We calculated the longitudinal speed of sound, Young's modulus and Poisson's ratio of 17 crystals that contain yttrium. The method was PET-OMAD-S. The calculations ran in UPET 0.3.1. Unlike the other values, the mean atomic mass is fixed by the formula.

| crystal | longitudinal speed of sound (km/s) | mean atomic mass (u) | Young's modulus (GPa) | Poisson's ratio |
|---|---|---|---|---|
| YZr3B8 (P6/mmm) | 8.9 | 37.4 | 445 | 0.1480 |
| Y3Sc4N7 (Cm) | 8.3 | 38.9 | 324 | 0.1951 |
| Y4HfN5 (I4/m) | 7.2 | 60.4 | 340 | 0.2158 |
| YSc2In2N5 (R-3m) | 7.1 | 47.8 | 275 | 0.2429 |
| YP (rock salt) | 6.1 | 59.9 | 143 | 0.2448 |
| Y2Sc2GaN5 (C2/m) | 7.4 | 40.7 | 252 | 0.2498 |
| Y4BiAs3 (Pm-3m) | 4.5 | 98.7 | 108 | 0.2578 |
| YInN2 (C2/m) | 6.4 | 57.9 | 236 | 0.2615 |
| YSc3Sb4 (R-3m) | 4.5 | 88.9 | 93 | 0.2683 |
| LuYNi2Sb2 (P-4m2) | 4.5 | 104.1 | 140 | 0.2686 |
| Cs2NaYF6 (Fm-3m) | 3.7 | 49.2 | 49 | 0.2729 |
| YIn3 (Cu3Au type) | 3.6 | 108.3 | 76 | 0.2871 |
| YAgSb2 (P4/nmm) | 3.9 | 110.1 | 90 | 0.2883 |
| Cs2YAgI6 (P4/mmm) | 2.2 | 122.4 | 17 | 0.3079 |
| Y2ZnSe4 (spinel) | 4.1 | 79.9 | 58 | 0.3282 |
| SrYPb6 (Fm-3m) | 2.6 | 177.5 | 46 | 0.3333 |
| Y2Ga3InN6 (P31m) | 5.8 | 48.8 | 115 | 0.3601 |

The highest Poisson's ratio in the table belongs to Y2Ga3InN6, at 0.3601. The lowest belongs to YZr3B8, at 0.1480. As a rule, a higher Poisson's ratio goes with a lower Young's modulus in this table. Compare Y2Ga3InN6 with Cs2NaYF6. Y2Ga3InN6 has a Poisson's ratio of 0.3601, Cs2NaYF6 one of 0.2729. Still, Y2Ga3InN6 has a higher Young's modulus, with 115 GPa against 49 GPa. Whether all of these crystals can be made is not answered by such calculations. Some of them have only been studied on paper.